The table below lists the Debye temperature, elastic constant C33 and elastic constant C12 of 13 crystals of space group P-4m2. All values were calculated with PET-MAD-S 1.6 in UPET.

```
crystal      elastic Debye temperature (K)  C33 (GPa)  C12 (GPa)
InBN2                                  613        446      72.42
GaAlP2                                 467        123      26.81
Al2AsP                                 448        112      26.08
ScInN2                                 418        168      61.48
GaInP2                                 346        108      27.09
TaW7                                   332        448     130.23
Al4Sb3As                               301         83      21.51
NaHfCuN2                               283         91     100.60
GaCuSe2                                271         92      31.92
Ge3Sn                                  259         84      26.74
MgCdSe2                                217         59      27.50
AlGaBi2                                196         64      17.19
LiIn3Sb2Te2                            179         40      14.07
```

Looking down the table, one sees that the elastic constant C33 mostly follows the Debye temperature: crystals with a higher Debye temperature usually have a higher elastic constant C33. The trend does not hold for GaAlP2 and TaW7. Although GaAlP2 has the higher Debye temperature of the two (467 K against 332 K), its elastic constant C33 is lower than that of TaW7 (123 GPa against 448 GPa).